## Calculated estimated Vickers hardness and bulk modulus of crystals of two elements

This table gives calculated estimated Vickers hardness and bulk modulus for 16 crystals of two elements. The calculations used LDA and were run in CP2K.

```
crystal    structure  estimated Vickers hardness (GPa)  bulk modulus (GPa)
GaAs     zinc blende                              6.94                73.5
Si3Ge          P-4m2                              9.69                91.5
Si3Ge           C2/m                              9.67                91.4
SiGe            Pmm2                              9.31                85.6
Si3Ge           P2/m                              9.64                91.4
SiGe            R-3m                              9.30                85.4
BN       zinc blende                             61.19               394.0
Si7Ge          P-43m                              9.81                94.1
BP       zinc blende                             25.96               172.8
Ge7C          Pmn2_1                              8.90                86.2
SiC      zinc blende                             30.30               228.8
Si7Sn3           R3m                              7.60                75.7
SiGe7          P-43m                              8.51                76.3
InAs     zinc blende                              4.17                59.5
AlAs     zinc blende                              6.46                74.3
Si5Ge           P3m1                              9.73                93.2
```

A higher bulk modulus tends to go with a higher estimated Vickers hardness, although the relation is not strict. Compared with SiGe (Pmm2), Ge7C has a higher bulk modulus (86.2 GPa versus 85.6 GPa) but a lower estimated Vickers hardness (8.90 GPa versus 9.31 GPa), contrary to the general pattern. In the series AlAs 74.3 GPa, GaAs 73.5 GPa, InAs 59.5 GPa, where one element is replaced by the next one down in the same group, the bulk modulus falls at each step.